Results for films with (010) faces: density of states near the Fermi level and mean nearest-neighbour distance

Using VASP at the PBEsol level, we calculated the density of states near the Fermi level and mean nearest-neighbour distance of 18 films with (010) faces. The values are listed below.

```
crystal         crystal structure                     film  DOS within 0.2 eV of the Fermi level (states/eV per atom)  mean nearest-neighbour distance (Å)
FeCo2NiB4(010)                  –   8 Å, Ni at the surface                                                      0.662                               1.9056
NaCoO2(010)                  Pmmn                    8.6 Å                                                      0.504                               1.9829
Ta2NbN3(010)                 Imm2                    4.5 Å                                                      0.707                               2.0005
ZrHf3CN(010)                 Amm2                   15.1 Å                                                      0.620                               2.2189
WP2(010)                   Cmc2_1                   11.1 Å                                                      0.384                               2.2740
Al3CoNiCu(010)               Amm2                    6.1 Å                                                      0.484                               2.4474
TiNbSi4(010)                 Amm2                    3.5 Å                                                      0.976                               2.4642
Al3Ni2Cu(010)                Cmmm                   18.4 Å                                                      0.338                               2.4705
HfTiSi2(010)               Pmn2_1                   19.9 Å                                                      0.456                               2.4970
Al3NiRu2(010)                Cmmm                    6.2 Å                                                      0.575                               2.5131
Nb2SnS(010)                  Imm2                    5.3 Å                                                      1.047                               2.5669
ZrNi(010)                       –  10 Å, Zr at the surface                                                      0.944                               2.6069
W3Mo2(010)                   Fmmm                    8.9 Å                                                      0.841                               2.6635
TiAl4W(010)                  Amm2                    7.6 Å                                                      0.726                               2.6701
CrSb2(010)                   Pnnm                   16.9 Å                                                      0.746                               2.6723
TiNbAl6(010)                 C2/m                    5.7 Å                                                      0.787                               2.6813
Na6ZnGe2(010)                C2/m                    5.2 Å                                                      0.272                               2.7029
Zn2Al3(010)                  Immm                    7.1 Å                                                      0.471                               2.7462
```

Knowing the density of states near the Fermi level of a crystal in this table tells us little about its mean nearest-neighbour distance. Averaged over the 4 crystals that contain niobium, the density of states near the Fermi level is 0.879 states/eV per atom. The remaining crystals average 0.573 states/eV per atom. The density of states near the Fermi level ranges from 0.272 states/eV per atom for Na6ZnGe2(010) to 1.047 states/eV per atom for Nb2SnS(010).